Calculated values of the formation energy, volume per atom and density are given below for 7 crystals that contain tantalum. They were obtained with r2SCAN, using the unnamed code.

| crystal | formation energy (eV/atom) | volume per atom (Å³) | density (g/cm³) |
|---|---|---|---|
| LiTaCu2Te4 (P-42m) | -0.482 | 29.2 | 5.867 |
| ZrTaC2 (P-4m2) | -0.380 | 15.1 | 8.137 |
| TaVSe5 (Cmmm) | -0.271 | 36.9 | 4.030 |
| Ta3VSi4 (Pmmm) | -0.242 | 15.0 | 9.774 |
| ScTa2NbRe2 (Cm) | -0.206 | 18.0 | 13.440 |
| TaW2Mo (F-43m) | -0.113 | 16.2 | 16.477 |
| Ta2CdMo (Heusler) | 0.252 | 17.7 | 13.380 |

The formation energy tends to be higher where the density is higher. The tendency does not hold for LiTaCu2Te4 and TaVSe5. Here LiTaCu2Te4 has the higher density (5.867 g/cm³, against 4.030 g/cm³ for TaVSe5), but its formation energy, -0.482 eV/atom, is lower than the -0.271 eV/atom found for TaVSe5.